# Table of calculated minimum optical phonon frequency, transverse speed of sound and formation energy: crystals that contain thorium

Calculations with PBEsol in the unnamed plane-wave code were carried out for 6 crystals that contain thorium. The resulting minimum optical phonon frequency, transverse speed of sound and formation energy are summarized in the table.

\begin{tabular}{lrrrr}
\hline
crystal & structure & min. optical phonon at Γ (cm⁻¹) & transverse speed of sound (km/s) & formation energy (eV/atom) \\
\hline
ThPtSn & half-Heusler & 113 & 1.96 & -1.061 \\
ThNa2F6 & P-62m & -50 & 2.03 & -3.551 \\
ThPdSn & half-Heusler & 133 & 2.11 & -0.888 \\
ThNiSn & half-Heusler & 148 & 2.30 & -0.704 \\
ThMoB4 & Cmmm & 131 & 4.62 & -0.621 \\
ThB12 & Fm-3m & 253 & 6.18 & -0.270 \\
\hline
\end{tabular}

The highest transverse speed of sound in the table is found for ThB12 (6.18 km/s), and the lowest transverse speed of sound for ThPtSn (1.96 km/s). A broad positive relation between transverse speed of sound and formation energy is seen: the crystals with a higher transverse speed of sound mostly show a higher formation energy.

An exception to this tendency is provided by ThNa2F6 and ThPtSn: ThNa2F6 has the higher transverse speed of sound of the two (2.03 km/s against 1.96 km/s), yet its formation energy (−3.551 eV/atom) is lower than that of ThPtSn (−1.061 eV/atom). A mean transverse speed of sound of 2.12 km/s is obtained for the 3 crystals that contain tin, and one of 4.28 km/s for the rest. A steady decline in the transverse speed of sound is observed when a single element is replaced by its heavier group homologues (ThNiSn 2.30 km/s, ThPdSn 2.11 km/s, ThPtSn 1.96 km/s).

Imaginary frequencies are given as negative values in the table. Their presence shows that the structure is unstable in this form.